The table lists the density and volume per atom of 11 crystals of three elements, calculated with PBE in VASP 6.6.1. Of the listed quantities, the mean atomic mass is the one that does not depend on the calculations, since the formula determines it.

| crystal | structure | density (g/cm³) | mean atomic mass (u) | volume per atom (Å³) |
|---|---|---|---|---|
| ZrTi3C4 | P4/mmm | 5.35 | 35.36 | 10.98 |
| ZrWS5 | P4/mmm | 6.13 | 62.19 | 16.84 |
| ScAl4N | F-43m | 2.72 | 27.82 | 16.99 |
| TaAl5Au | P4/mmm | 7.03 | 73.26 | 17.31 |
| GaBiO2 | Cmmm | 7.13 | 77.68 | 18.08 |
| SmAl3Pd2 | P6/mmm | 6.65 | 74.02 | 18.49 |
| ZrNbGe2 | P4/mmm | 7.07 | 82.35 | 19.33 |
| CaScBe2 | P6_3/mmc | 2.03 | 25.76 | 21.11 |
| Al4B3Sb | F-43m | 2.38 | 32.76 | 22.88 |
| PdPt3Se8 | P2/m | 7.20 | 110.29 | 25.45 |
| Lu3Y2F | P6/mmm | 6.13 | 120.29 | 32.58 |

With 7.20 g/cm³, the density of PdPt3Se8 is the highest in the table. The density of CaScBe2, 2.03 g/cm³, is the lowest. On the whole, the mean atomic mass and the density rise together: where the mean atomic mass is higher, the density is mostly higher too.

An exception can be seen in Lu3Y2F and GaBiO2. With a mean atomic mass of 120.29 u against 77.68 u, Lu3Y2F has the higher mean atomic mass, and still its density is lower: 6.13 g/cm³ against 7.13 g/cm³ for GaBiO2. Although the atoms of Lu3Y2F are heavier, Lu3Y2F is the less dense of the two, because its atoms take up more room: 32.58 Å³ per atom against 18.08 Å³ for GaBiO2.